Debye temperature and elastic constant C33 in crystals that contain zirconium

The following table contains calculated Debye temperature and elastic constant C33 for 15 crystals that contain zirconium. The calculations used PET-OMat-S as implemented in UPET.

```
crystal       structure  elastic Debye temperature (K)  C33 (GPa)
ZrMoTe8            P422                          179.2       60.1
ZrInCuBi         P4/nmm                          209.3      108.2
Zr2ZnPd          P4/mmm                          230.7      126.1
ZrTe          NiAs type                          324.6      177.1
Zr10Ge7           P-31m                          375.1      191.9
ZrFe6Ge4           R-3m                          383.6      275.7
ZrHfNi6           P-6m2                          386.4      308.6
LaZrTaO6           P312                          395.3      143.8
Zr2Nb4C3          P-3m1                          401.2      329.7
ZrHf4N5            R-3m                          481.6      385.0
Zr2HfTaNb2N6       P3m1                          484.9      350.5
ZrMoN2              P-6                          602.0      513.1
ZrTaC2             R-3m                          611.5      474.0
ZrCrMo4N6          P3m1                          702.9      645.0
ZrTi2VN4         P4/mmm                          737.5      462.5
```

A higher Debye temperature tends to accompany a higher elastic constant C33, though not in every case. LaZrTaO6 and Zr10Ge7 are one exception. LaZrTaO6 has the higher Debye temperature of the two, 395.3 K compared with 375.1 K, while its elastic constant C33, 143.8 GPa, is lower than that of Zr10Ge7, 191.9 GPa. Among the crystals, the 5 that contain nitrogen average 601.8 K in Debye temperature, against 349.7 K for the remainder. ZrTi2VN4 has the highest Debye temperature in the table, 737.5 K. The lowest value, 179.2 K, belongs to ZrMoTe8.